Results for films that contain phosphorus: mean nearest-neighbour distance, band gap, ionisation energy and electron affinity

For 11 films that contain phosphorus, the mean nearest-neighbour distance, band gap, ionisation energy and electron affinity were calculated with PBEsol, using Quantum ESPRESSO. The results are collected in the following table.

| crystal | crystal structure | film | mean nearest-neighbour distance (Å) | band gap (eV) | ionisation energy (eV) | electron affinity (eV) |
|---|---|---|---|---|---|---|
| SrCaPCl(110) | P4/mmm | 9.1 Å | 2.848 | 0.679 | 3.388 | 2.709 |
| In2SbP(110) | – | 9 Å, P at the surface | 2.633 | 0.511 | 4.865 | 4.354 |
| In5As3P2(11-20) | R3m | 8.5 Å | 2.571 | 0.989 | 5.031 | 4.041 |
| In2AsP(11-20) | R3m | 8.5 Å | 2.559 | 1.047 | 5.062 | 4.015 |
| GaTlAsP(11-20) | P3m1 | 6.1 Å | 2.444 | 0.438 | 5.174 | 4.736 |
| AlIn2P3(010) | Cc | 18.2 Å | 2.414 | 1.112 | 5.387 | 4.275 |
| Ga3InAs2P2(010) | Cm | 6.0 Å | 2.389 | 0.304 | 5.155 | 4.851 |
| AlGa2In2P5(010) | Imm2 | 7.9 Å | 2.381 | 1.066 | 5.282 | 4.216 |
| BP(110) | zinc blende | 9.6 Å | 1.924 | 0.398 | 5.573 | 5.175 |
| AlBPN(11-20) | P3m1 | 6.3 Å | 1.692 | 1.822 | 5.313 | 3.490 |
| ScPO4(110) | I4_1/amd | 9.3 Å | 1.644 | 4.285 | 7.861 | 3.577 |

Crystals with a larger mean nearest-neighbour distance tended to have a lower ionisation energy. An exception was found in AlIn2P3(010) and AlGa2In2P5(010). Although the mean nearest-neighbour distance was larger for AlIn2P3(010) (2.414 Å) than for AlGa2In2P5(010) (2.381 Å), the ionisation energy of AlIn2P3(010) was higher: 5.387 eV against 5.282 eV. Among the crystals of the table, SrCaPCl(110) had the largest mean nearest-neighbour distance, at 2.848 Å, and ScPO4(110) the smallest, at 1.644 Å.